**Table of mean nearest-neighbour distance, work function, density of states near the Fermi level and surface energy for films that contain molybdenum**

Calculations with PBEsol in VASP yield the mean nearest-neighbour distance, work function, density of states near the Fermi level and surface energy of 9 films that contain molybdenum, which the table collects.

| crystal | crystal structure | film | mean nearest-neighbour distance (Å) | work function (eV) | DOS within 0.2 eV of the Fermi level (states/eV per atom) | surface energy (J/m²) |
|---|---|---|---|---|---|---|
| MoB2(10-10) | P6_3/mmc | 7.6 Å | 1.886 | 4.45 | 0.341 | 3.120 |
| MoSiGe(110) | I4mm | 11.5 Å | 2.566 | 4.27 | 0.541 | 2.189 |
| MoN(11-20) | P6_3/mmc | 5.7 Å | 2.067 | 4.24 | 0.570 | 2.600 |
| WMoB2(100) | I-4m2 | 6.2 Å | 2.042 | 4.60 | 0.606 | 4.015 |
| NbW2Mo2(010) | Fmmm | 9.0 Å | 2.678 | 4.71 | 0.779 | 3.160 |
| AlWMo(100) | I4mm | 8.1 Å | 2.611 | 4.17 | 0.805 | 3.071 |
| Ni2Mo(110) | Immm | 10.5 Å | 2.512 | 5.02 | 0.856 | 2.580 |
| TaWMo3(010) | Cm | 6.7 Å | 2.662 | 4.79 | 0.968 | 3.289 |
| NbMo2(010) | Fmmm | 6.8 Å | 2.700 | 4.73 | 1.052 | 2.991 |

With 1.052 states/eV per atom, NbMo2(010) has the highest density of states near the Fermi level of all, while the density of states near the Fermi level of MoB2(10-10), 0.341 states/eV per atom, is the lowest in the table. The density of states near the Fermi level and the mean nearest-neighbour distance mostly rise together: crystals with a higher density of states near the Fermi level usually show a larger mean nearest-neighbour distance.

The tendency does not hold for WMoB2(100) and MoSiGe(110). Although WMoB2(100) has a higher density of states near the Fermi level (0.606 states/eV per atom, compared with 0.541 states/eV per atom), its mean nearest-neighbour distance is smaller: 2.042 Å against 2.566 Å. The tendency also fails for Ni2Mo(110) and NbW2Mo2(010). Of the two, Ni2Mo(110) has the higher density of states near the Fermi level, at 0.856 states/eV per atom against 0.779 states/eV per atom, while its mean nearest-neighbour distance (2.512 Å) is smaller than that of NbW2Mo2(010) (2.678 Å).